## Electron affinity, ionisation energy and band gap, calculated for single layers that contain chlorine

Calculated with r2SCAN in VASP 6.6.1, the electron affinity, ionisation energy and band gap of 8 single layers that contain chlorine are listed here. Structures come from an earlier relaxation with PBE.

\begin{tabular}{lrrr}
\hline
crystal & electron affinity (eV) & ionisation energy (eV) & band gap (eV) \\
\hline
ScCl3 & 4.182 & 8.6 & 4.41 \\
MgZnCl4 & 3.128 & 8.3 & 5.21 \\
MgCdCl4 & 3.498 & 8.4 & 4.85 \\
PbCl2 & 4.182 & 7.7 & 3.50 \\
Zn2CdHgCl8 & 4.806 & 7.9 & 3.12 \\
Hg2Br3Cl & 4.343 & 7.6 & 3.30 \\
LiAlCl4 & 2.630 & 8.0 & 5.37 \\
CrCl3 & 4.999 & 7.7 & 2.65 \\
\hline
\end{tabular}

Crystals with a larger electron affinity mostly have a smaller band gap.